Using Quantum ESPRESSO and the PBEsol method, we computed the mean nearest-neighbour distance and effective electron mass for 13 crystals that contain aluminium, and the table gathers them in one place.

```
crystal,mean nearest-neighbour distance (Å),electron mass (mₑ)
ScAl4GaN6 (Cm),1.91,0.3
Sc3Al3Ga2N8 (Pm),1.93,0.3
BaAlGeH (P3m1),2.15,0.3
LiAlO2 (P4_12_12),1.81,0.5
AlAsO4 (P3_121),1.71,0.5
Al4GaInN6 (Cm),1.91,0.2
Al3InO6 (C2/m),1.83,0.3
ScAlGaN3 (Cm),1.93,0.3
Al3NO3 (R-3m),1.85,0.4
Al3SbAsP (P3m1),2.45,0.3
Al4Sb3As (I-42m),2.55,0.2
ScAlIn2O6 (R3),1.98,0.3
Al2PN (Cm),2.03,0.2
```

The mean nearest-neighbour distance ranges from 1.71 Å for AlAsO4 up to 2.55 Å for Al4Sb3As. As a rule of thumb, the effective electron mass runs against the mean nearest-neighbour distance here. A crystal whose mean nearest-neighbour distance is larger mostly has an effective electron mass that is smaller.

Compare BaAlGeH and Al4GaInN6: the mean nearest-neighbour distance is larger for BaAlGeH (2.15 Å, against 1.91 Å), while the effective electron mass is larger (0.3 mₑ, against 0.2 mₑ). The crystals LiAlO2 and Al3InO6 have nearly the same mean nearest-neighbour distance, 1.81 Å and 1.83 Å, yet their effective electron mass differs clearly: 0.5 mₑ against 0.3 mₑ.